We computed the density of states near the Fermi level and distance to the site's neighbours of 11 point defects in crystals that contain lutetium with PBE in VASP. The values are listed below.

```
crystal     crystal structure                      defect  DOS within 0.4 eV of the Fermi level (states/eV per atom)  mean distance to neighbours (Å)
LuInAu2               Heusler  Pb-doped, cell of 32 atoms                                                       0.37                             3.10
LuAu                CsCl type                      25% Zr                                                       0.73                             3.04
LuYBiAs                   R3m                       25% S                                                       0.22                             2.99
LuAg                CsCl type  Ni-doped, cell of 32 atoms                                                       0.60                             2.97
LuNi2             cubic Laves                      25% Sc                                                       0.77                             2.94
LaLuPt2Bi2                R3m                    12.5% Pb                                                       0.20                             2.89
Lu2AgIrBi2                R3m  Ru-doped, cell of 24 atoms                                                       0.22                             2.84
LuGa5Co                P4/mmm  Sn-doped, cell of 28 atoms                                                       0.36                             2.61
LuFe2             cubic Laves                    6.25% Cu                                                       0.93                             2.59
Lu2Ga8Co               P4/mmm                    12.5% Al                                                       0.35                             2.49
LuNi2B2C               I4/mmm                      10% Fe                                                       0.31                             2.02
```

In this table, the distance to the site's neighbours and the density of states near the Fermi level show no clear relation to each other. The mean density of states near the Fermi level is 0.21 states/eV per atom for the 3 crystals that contain bismuth and 0.55 states/eV per atom for all other entries. Sn-doped LuGa5Co and LuFe2 with 6.25% Cu have nearly the same distance to the site's neighbours (2.61 Å and 2.59 Å), but their density of states near the Fermi level differs clearly: 0.36 states/eV per atom for Sn-doped LuGa5Co and 0.93 states/eV per atom for LuFe2 with 6.25% Cu.